**Crystals that contain indium, minimum direct gaps**

This entry lists 10 crystals that contain indium together with their minimum direct gaps, which I obtained from r2SCAN calculations in VASP. The crystal structures were relaxed beforehand with PBEsol, not with the method used here. The mean atomic mass is determined by the formula and is not a computed result.

```json
[
  {"crystal": "Al7InN8", "structure": "P4/mmm", "minimum direct gap (eV)": 4.38, "mean atomic mass (u)": 25.98},
  {"crystal": "Sc2Al2InN5", "structure": "I4/mmm", "minimum direct gap (eV)": 1.21, "mean atomic mass (u)": 32.87},
  {"crystal": "YAl4InN6", "structure": "Cm", "minimum direct gap (eV)": 2.76, "mean atomic mass (u)": 32.97},
  {"crystal": "Y3Sc3InN7", "structure": "R3m", "minimum direct gap (eV)": 1.29, "mean atomic mass (u)": 43.89},
  {"crystal": "InAgW2O8", "structure": "P2", "minimum direct gap (eV)": 1.57, "mean atomic mass (u)": 59.86},
  {"crystal": "LuIn2BiO6", "structure": "P-3m1", "minimum direct gap (eV)": 2.33, "mean atomic mass (u)": 70.96},
  {"crystal": "AlGa4InAs6", "structure": "Cm", "minimum direct gap (eV)": 1.02, "mean atomic mass (u)": 72.52},
  {"crystal": "AlInCu2Se4", "structure": "I-4", "minimum direct gap (eV)": 0.71, "mean atomic mass (u)": 73.10},
  {"crystal": "In3As2P", "structure": "P3m1", "minimum direct gap (eV)": 0.41, "mean atomic mass (u)": 87.55},
  {"crystal": "GaInBi2Se6", "structure": "P-6m2", "minimum direct gap (eV)": 0.72, "mean atomic mass (u)": 107.63}
]
```

Where the minimum direct gap is larger, the mean atomic mass tends to be lower, with some exceptions. LuIn2BiO6 does not fit this: its minimum direct gap is larger than that of Sc2Al2InN5 (2.33 eV against 1.21 eV), yet its mean atomic mass is higher (70.96 u against 32.87 u). Of all entries, Al7InN8 comes out with the largest minimum direct gap (4.38 eV), while In3As2P has the smallest (0.41 eV). Some of these crystals exist only on paper, and calculations like these do not show which of them can be made.